This table holds calculated volume per atom, maximum zone-centre phonon frequency without LO shift and minimum optical phonon frequency for 11 crystals of three elements. The method was SevenNet-0+D3(BJ), run in SevenNet.

```
crystal          structure  volume per atom (Å³)  max. phonon at Γ, no LO shift (cm⁻¹)  min. optical phonon at Γ (cm⁻¹)
TaNbN2                Imm2                 10.80                                 562.8                           137.44
NaTaO3    cubic perovskite                 12.46                                 575.6                            21.86
YGa3N4                P3m1                 13.12                                 664.1                            49.62
CaPbF4              P4/nmm                 15.64                                 436.1                          −104.14
KLaO2                 R-3m                 18.37                                 409.9                            87.39
MgAl2S4             spinel                 18.43                                 434.9                           119.22
AlGa4P5                R3m                 20.16                                 391.9                            46.19
In4Se3S3              P2/m                 23.96                                 258.9                           −71.86
Ga4Se3S               P3m1                 24.00                                 294.7                            17.47
Rb2K3Cl5              C2/m                 28.20                                 150.8                            64.72
HgSnSe2                R3m                 29.40                                 199.9                           −35.83
```

The volume per atom is largest for HgSnSe2 and smallest for TaNbN2. The values are 29.40 Å³ and 10.80 Å³. Crystals with a higher maximum zone-centre phonon frequency without LO shift mostly have a smaller volume per atom. Check YGa3N4 and TaNbN2 for yourself. YGa3N4 has the higher maximum zone-centre phonon frequency without LO shift (664.1 cm⁻¹, against 562.8 cm⁻¹ for TaNbN2), yet its volume per atom (13.12 Å³) is larger than that of TaNbN2 (10.80 Å³). Of the crystals listed, 3 contain selenium. Their volume per atom averages 25.79 Å³, against 17.15 Å³ for the others.

The phonon table lists imaginary frequencies as negative numbers. Any such value means the structure is not stable in this arrangement.